The table below gathers 8 crystals of space group I4/mmm that contain platinum and gives their density of states near the Fermi level, Fermi velocity, volume per atom and net spin moment per atom, all calculated with PBEsol in VASP 6.6.1.

```
crystal,DOS within 0.2 eV of the Fermi level (states/eV per atom),mean Fermi velocity (×10⁵ m/s),volume per atom (Å³),net moment per atom (μB)
VPt3,0.93,3.087,14.39,0.1
Ni2Pt,1.59,2.878,12.08,0.5
AlCo2Pt,1.09,2.466,12.27,0.7
FePdPt2,0.93,3.228,14.17,1.0
Co2NiPt,1.11,3.019,11.69,1.1
Fe2NiPt,0.62,4.316,12.12,1.6
Fe2PdPt,0.64,4.476,13.28,1.6
Fe2Pt,0.93,3.281,12.72,2.0
```

VPt3 has the smallest net spin moment per atom in the table (0.1 μB), and Fe2Pt the largest (2.0 μB). There is a general trend linking the two properties. Crystals whose Fermi velocity is higher mostly have a net spin moment per atom that is larger too. Not every crystal follows suit. Although VPt3 exceeds AlCo2Pt in Fermi velocity, with 3.087 ×10⁵ m/s against 2.466 ×10⁵ m/s, its net spin moment per atom of 0.1 μB is smaller than that of AlCo2Pt, which is 0.7 μB. A mean net spin moment per atom of 1.6 μB for the 4 crystals that contain iron stands against 0.6 μB for all the others. A near tie in Fermi velocity (3.228 ×10⁵ m/s for FePdPt2, 3.281 ×10⁵ m/s for Fe2Pt) does not carry over to the net spin moment per atom, which is 1.0 μB for FePdPt2 and 2.0 μB for Fe2Pt.